This entry records maximum shift of a host atom and outward shift of the neighbours for 13 point defects in crystals that contain aluminium. None of the values are measured: each comes from a PET-OMAD-S calculation in UPET.

| crystal | crystal structure | defect | max. shift of a host atom (Å) | mean outward shift of neighbours (Å) |
|---|---|---|---|---|
| AlGa2As3 | Imm2 | Al-on-Ga antisite, cell of 30 atoms | 0.00 | 0.002 |
| Ti3AlC | Pm-3m | Al vacancy, cell of 34 atoms | 0.02 | 0.006 |
| MgAlB4 | Immm | Al vacancy, cell of 23 atoms | 0.04 | 0.022 |
| AlRu | CsCl type | Al vacancy, cell of 31 atoms | 0.05 | -0.052 |
| Al2GaInO6 | R3 | Al-on-Ga antisite, cell of 40 atoms | 0.07 | -0.053 |
| YAl8Cu4 | I4/mmm | Cu vacancy, cell of 25 atoms | 0.07 | -0.038 |
| AlGaAsN | P3m1 | Ga-on-Al antisite (next to 4 N), cell of 32 atoms | 0.08 | 0.068 |
| AlGaIn4N6 | P3m1 | N vacancy (site 2 of 6), cell of 35 atoms | 0.14 | -0.103 |
| Al12Mo | Im-3 | Al vacancy, cell of 25 atoms | 0.29 | -0.042 |
| Ga3AlAs4 | I-42m | Al vacancy, cell of 39 atoms | 0.33 | -0.327 |
| Al2SbAs | R3m | Al vacancy (next to 1 As and 3 Sb), +1.5% biaxial strain in the (0001) plane, cell of 51 atoms | 0.44 | -0.384 |
| Al2GaSb3 | P3m1 | Sb vacancy (next to 4 Al), cell of 23 atoms | 0.63 | -0.282 |
| AlGaInSb3 | Cm | Sb vacancy (next to 1 Al, 1 Ga and 2 In), cell of 35 atoms | 0.67 | -0.077 |

Maximum shift of a host atom and outward shift of the neighbours broadly run against each other here: a larger maximum shift of a host atom usually comes with a smaller outward shift of the neighbours. It does not hold for the Ga-on-Al antisite in AlGaAsN against the Al-on-Ga antisite in AlGa2As3: maximum shift of a host atom 0.08 Å against 0.00 Å, but outward shift of the neighbours 0.068 Å against 0.002 Å, so the outward shift of the neighbours of the Ga-on-Al antisite in AlGaAsN is larger.

The largest outward shift of the neighbours in the table belongs to the Ga-on-Al antisite in AlGaAsN (0.068 Å), and the smallest to the Al vacancy in Al2SbAs (-0.384 Å). Taking only the 3 crystals that contain antimony gives a mean outward shift of the neighbours of -0.248 Å. The rest of the table gives -0.052 Å.